# Crystals of space group I-4m2 compared by c-axis product of resistivity and mean free path, elastic constant C12 and elastic constant C13

The values of c-axis product of resistivity and mean free path, elastic constant C12 and elastic constant C13 in this table are calculated, not measured. They come from PBEsol runs in the unnamed plane-wave code for 13 crystals of space group I-4m2.

```
crystal,c-axis product of resistivity and mean free path (×10⁻¹⁶ Ω m²),C12 (GPa),C13 (GPa)
TiPtRuSi2,8.8,160,132.53
NbAl2Ru,7.2,154,158.77
CoCuRhMo,17.6,249,202.12
TiCu2Ag,19.0,129,136.83
TiMoN,15.9,145,154.32
Cu2AgIr,23.9,213,171.45
Cu2PtRh,12.3,201,195.63
InAu2Pd,8.0,147,143.09
InAgAu2,12.4,129,111.25
InCuAg2,8.4,104,107.53
HfNiRuSi2,8.7,156,142.31
PdPtGe,6.6,178,160.82
NbVC,16.1,169,121.33
```

Of all entries, CoCuRhMo shows the highest elastic constant C12 (249 GPa). The lowest elastic constant C12 belongs to InCuAg2 (104 GPa). Crystals with a higher elastic constant C13 mostly have a higher elastic constant C12 as well. The tendency has exceptions. Compare TiMoN with NbVC. The elastic constant C13 of TiMoN is higher, at 154.32 GPa versus 121.33 GPa. Its elastic constant C12, at 145 GPa versus 169 GPa, is lower all the same. InAu2Pd and TiPtRuSi2 form a further exception. InAu2Pd has the higher elastic constant C13, 143.09 GPa against 132.53 GPa, yet its elastic constant C12 is lower, 147 GPa against 160 GPa. The mean elastic constant C12 is 127 GPa for the 3 crystals that contain indium. It is 175 GPa for the remaining ones.